Computed band gaps for a set of crystals of space group P3m1

We calculate the band gaps of 8 crystals of space group P3m1 with PW91, using FLEUR MaX-R8.1, and collect the results in the table below. The structures come from an earlier relaxation with PBE, not with the method used here. The formula alone fixes the mean atomic mass, so this column does not come from the calculations.

```
crystal    mean atomic mass (u)  band gap (eV)
YScO3                      36.4           3.58
ScAlN2                     25.0           3.16
Zn3HgSeS3                  71.5           0.71
MgZn2CdO4                  41.4           0.49
CdHg3S4                   105.3           0.00
AlInSbP                    73.6           0.00
GaSnPbH                    99.2           0.00
Co3Rh2Ru                   80.6           0.00
```

In general, a higher mean atomic mass goes with a smaller band gap in this table. The tendency breaks for YScO3 and ScAlN2. With 36.4 u against 25.0 u, the mean atomic mass of YScO3 is higher, yet its band gap (3.58 eV) is larger than that of ScAlN2 (3.16 eV).

The results do not show whether all of these crystals can be made. Some are known only from calculations.